Here we summarize PET-OMAD-S calculations in UPET 0.3.1 of the bulk modulus and mean nearest-neighbour distance for 8 crystals of space group Cm that contain aluminium.

```
crystal          bulk modulus (GPa)  mean nearest-neighbour distance (Å)
AlGaIn2Sb4                     45.2                                2.698
Al2Ga2In4Sb3As5                52.5                                2.546
Al3Ga2Sb3As2                   54.1                                2.534
Ti3TaAl8                      111.0                                2.700
Al3Ga3As2N4                   133.8                                2.015
Al2GaPN2                      135.8                                1.984
Al3GaO6                       179.1                                1.803
AlGa5N6                       185.0                                1.929
```

On the whole, a higher bulk modulus goes with a smaller mean nearest-neighbour distance, but not in every case. Compare Ti3TaAl8 and Al2Ga2In4Sb3As5. The bulk modulus is higher for Ti3TaAl8 (111.0 GPa against 52.5 GPa), but the mean nearest-neighbour distance of Ti3TaAl8 is larger (2.700 Å against 2.546 Å), contrary to the trend. The mean bulk modulus is 50.6 GPa for the 3 crystals that contain antimony and 148.9 GPa for all others. In this table, AlGa5N6 has the highest bulk modulus, at 185.0 GPa, and AlGaIn2Sb4 the lowest, at 45.2 GPa.